Below are the distance to the site's neighbours, change in volume per atom and density of states near the Fermi level of 8 point defects in crystals that contain gold. The values are results of HSE06 calculations carried out with the unnamed code.

| crystal | crystal structure | defect | mean distance to neighbours (Å) | change in volume (%) | DOS within 0.4 eV of the Fermi level (states/eV per atom) |
|---|---|---|---|---|---|
| Au | fcc | 6.25% Ca | 2.969 | 2.602 | 0.25 |
| Zn5Au | P-62m | 20% Al | 2.796 | 2.288 | 0.14 |
| Sr2AlGa3Au4 | C222 | In-doped, cell of 30 atoms | 2.797 | 1.540 | 0.35 |
| Ag3Au | I4/mmm | In-doped, cell of 32 atoms | 2.952 | 0.793 | 0.23 |
| In2Au | antifluorite | Hg-doped, cell of 24 atoms | 2.901 | 0.324 | 0.29 |
| TiAu | P4/nmm | 25% Ag | 2.988 | 0.093 | 0.40 |
| Ba3Zn2Au2P4 | P-3m1 | Al-doped, cell of 44 atoms | 2.480 | 0.071 | 0.17 |
| Nb3Au2 | I4/mmm | Cu-doped, cell of 25 atoms | 2.988 | -1.024 | 0.49 |

- Crystals with a larger distance to the site's neighbours mostly also have a higher density of states near the Fermi level.
- One exception is Au with 6.25% Ca. Its distance to the site's neighbours is larger than that of In-doped Sr2AlGa3Au4 (2.969 Å against 2.797 Å), but its density of states near the Fermi level, 0.25 states/eV per atom, is lower than that of In-doped Sr2AlGa3Au4, 0.35 states/eV per atom.
- Au with 6.25% Ca and TiAu with 25% Ag have nearly the same distance to the site's neighbours (2.969 Å and 2.988 Å) but clearly different densities of states near the Fermi level (0.25 states/eV per atom and 0.40 states/eV per atom).
- The density of states near the Fermi level is highest for Cu-doped Nb3Au2 (0.49 states/eV per atom) and lowest for Zn5Au with 20% Al (0.14 states/eV per atom).